## Crystals that contain iron: volume per atom, formation energy and density

For 8 crystals that contain iron, the volume per atom, formation energy and density were calculated with LDA using GPAW 26.7.0. The results are given in the table.

| crystal | structure | volume per atom (Å³) | formation energy (eV/atom) | density (g/cm³) |
|---|---|---|---|---|
| ScFeAsO | P4/nmm | 12.95 | −1.92 | 6.1 |
| CaFe2As2 | I4/mmm | 15.35 | −0.68 | 6.5 |
| Nb4FeSi | P4/mcc | 15.31 | −0.36 | 8.2 |
| CeFeRuP2 | I-4m2 | 14.58 | −1.06 | 8.2 |
| SrHfGa10Fe2 | Pmmm | 16.23 | −0.33 | 7.9 |
| FeRuTe4 | P2/m | 20.82 | −0.35 | 8.9 |
| LaFe4P12 | Im-3 | 13.46 | −0.83 | 5.3 |
| FeNi3Pt4 | P-4m2 | 12.66 | −0.08 | 16.6 |

The density ranges from 5.3 g/cm³ for LaFe4P12 to 16.6 g/cm³ for FeNi3Pt4. For most pairs of crystals in the table, the one with the higher formation energy also has the higher density. An exception is CaFe2As2: its formation energy is higher than that of CeFeRuP2 (−0.68 eV/atom against −1.06 eV/atom), yet its density is lower (6.5 g/cm³ against 8.2 g/cm³).